None of the numbers below were measured. The volume per atom and elastic constant C13 of these 9 crystals of two elements were calculated with PBEsol in Quantum ESPRESSO.

<table>
<tr><th>crystal</th><th>structure</th><th>volume per atom (Å³)</th><th>C13 (GPa)</th></tr>
<tr><td>SiS2</td><td>I-42d</td><td>21.688</td><td>26.3</td></tr>
<tr><td>ScAu2</td><td>I4/mmm</td><td>17.785</td><td>102.4</td></tr>
<tr><td>TiAg</td><td>P4/nmm</td><td>16.417</td><td>102.2</td></tr>
<tr><td>Sc4C3</td><td>R-3m</td><td>15.649</td><td>89.7</td></tr>
<tr><td>Al3Mo2</td><td>I4/mmm</td><td>15.085</td><td>114.6</td></tr>
<tr><td>AgRu</td><td>P4/mmm</td><td>14.953</td><td>152.9</td></tr>
<tr><td>WN</td><td>wurtzite</td><td>11.567</td><td>253.3</td></tr>
<tr><td>TaC</td><td>WC type</td><td>11.306</td><td>149.7</td></tr>
<tr><td>VN</td><td>WC type</td><td>8.334</td><td>144.6</td></tr>
</table>

The elastic constant C13 generally moves against the volume per atom. Crystals with a larger volume per atom mostly show a lower elastic constant C13, even if not all of them do. The trend does not hold for ScAu2 and Sc4C3. With 17.785 Å³ against 15.649 Å³, ScAu2 is the one whose volume per atom is larger, but its elastic constant C13 is higher (102.4 GPa against 89.7 GPa). SiS2 has the largest volume per atom in the table, at 21.688 Å³, and VN the smallest, at 8.334 Å³.